## Isotopically pure lattice thermal conductivity at 300 K, elastic constant C12 and static permittivity of crystals that contain scandium

Below are 8 crystals that contain scandium. We calculated their isotopically pure lattice thermal conductivity at 300 K, elastic constant C12 and static permittivity with PBEsol, using VASP.

```
crystal             lattice thermal conductivity at 300 K, single isotopes (W/(m K))  C12 (GPa)  static relative permittivity
ScAlN2 (P-4m2)                                                                    84       65.9                          11.1
ScAlGa2N4 (P-4m2)                                                                 63       59.3                          10.9
Sc2AlN3 (P-3m1)                                                                   23      125.3                          37.8
ScAl2InN4 (R-3m)                                                                  11      130.2                          28.9
Sc2AlInN4 (R-3m)                                                                   9      134.3                          36.5
YScIn2N4 (R3m)                                                                     7      111.1                          43.9
ScAlIn2N4 (R3m)                                                                    6      133.4                          34.5
Sc2Ga3InN6 (P-3m1)                                                                 6      140.8                          45.0
```

Sc2Ga3InN6 has the highest static permittivity in the table, with 45.0. ScAlGa2N4 has the lowest static permittivity, with 10.9. Compare the isotopically pure lattice thermal conductivity at 300 K and static permittivity columns. Mostly, where the isotopically pure lattice thermal conductivity at 300 K is higher, the static permittivity is lower. Compare Sc2AlN3 (isotopically pure lattice thermal conductivity at 300 K 23 W/(m K), static permittivity 37.8) with ScAlIn2N4 (isotopically pure lattice thermal conductivity at 300 K 6 W/(m K), static permittivity 34.5). Sc2AlN3 has the higher isotopically pure lattice thermal conductivity at 300 K, yet the higher static permittivity.